Scope: 9 films with (100) faces. Quantities: density of states near the Fermi level, surface energy and net spin moment per atom. Method: PBE, run in VASP.

<table>
<tr><th>crystal</th><th>crystal structure</th><th>film</th><th>DOS within 0.2 eV of the Fermi level (states/eV per atom)</th><th>surface energy (J/m²)</th><th>net moment per atom (μB)</th></tr>
<tr><td>Ni3Pt(100)</td><td>C2/m</td><td>8.5 Å</td><td>1.681</td><td>1.8</td><td>0.64</td></tr>
<tr><td>Fe2Co(100)</td><td>Fmmm</td><td>4.3 Å</td><td>1.317</td><td>2.6</td><td>2.48</td></tr>
<tr><td>Fe2Ni3(100)</td><td>C2/m</td><td>7.2 Å</td><td>1.127</td><td>2.2</td><td>1.49</td></tr>
<tr><td>Al2CoCuRu2(100)</td><td>Cmmm</td><td>4.1 Å</td><td>1.101</td><td>2.0</td><td>0.48</td></tr>
<tr><td>Fe4Ni(100)</td><td>C2/m</td><td>17.5 Å</td><td>0.971</td><td>2.7</td><td>2.24</td></tr>
<tr><td>TaMnSi4(100)</td><td>C2/m</td><td>3.9 Å</td><td>0.749</td><td>1.8</td><td>0.33</td></tr>
<tr><td>MnGaNi2(100)</td><td>I4/mmm</td><td>7.6 Å</td><td>0.713</td><td>1.8</td><td>1.08</td></tr>
<tr><td>MgMnGe(100)</td><td>P4/nmm</td><td>3.9 Å</td><td>0.710</td><td>1.2</td><td>1.12</td></tr>
<tr><td>CaTiBePb2(100)</td><td>P4/nmm</td><td>6.7 Å</td><td>0.569</td><td>0.6</td><td>0.07</td></tr>
</table>

Of all entries, Fe2Co(100) has the largest net spin moment per atom (2.48 μB). The smallest belongs to CaTiBePb2(100) (0.07 μB). Crystals with a higher surface energy mostly have a larger net spin moment per atom as well. Al2CoCuRu2(100) departs from the tendency relative to MgMnGe(100): a higher surface energy (2.0 J/m² against 1.2 J/m²) with a smaller net spin moment per atom (0.48 μB against 1.12 μB). Mean net spin moment per atom: 2.07 μB for the 3 crystals that contain iron, 0.62 μB for the rest.